The table below gives the ionisation energy, electron affinity and band gap of 7 films that contain sulfur, calculated with PW91 in PySCF. All crystal structures were relaxed beforehand with PBEsol.

\begin{tabular}{lrrrrr}
\hline
crystal & crystal structure & film & ionisation energy (eV) & electron affinity (eV) & band gap (eV) \\
\hline
Hg2SeS(11-20) & P3m1 & 8.5 Å & 5.497 & 4.515 & 1.0 \\
PbS(001) & rock salt & 11.8 Å & 4.394 & 3.162 & 1.2 \\
HgS(110) & zinc blende & 10.4 Å & 5.428 & 4.813 & 0.6 \\
SnS(110) & rock salt & 8.1 Å & 4.627 & 3.739 & 0.9 \\
CdHgTeS(11-20) & R3m & 8.7 Å & 5.316 & 4.271 & 1.0 \\
AlAgS2(110) & I-42d & 8.0 Å & 6.130 & 4.029 & 2.1 \\
In2TeS(100) & Pmn2\_1 & 8.4 Å & 5.350 & 4.577 & 0.8 \\
\hline
\end{tabular}

On the whole, a larger band gap goes with a smaller electron affinity. The tendency does not hold for Hg2SeS(11-20) and SnS(110). Here the crystal with the larger band gap, Hg2SeS(11-20) (1.0 eV against 0.9 eV), has the larger electron affinity (4.515 eV against 3.739 eV). The electron affinity ranges from 3.162 eV for PbS(001) to 4.813 eV for HgS(110).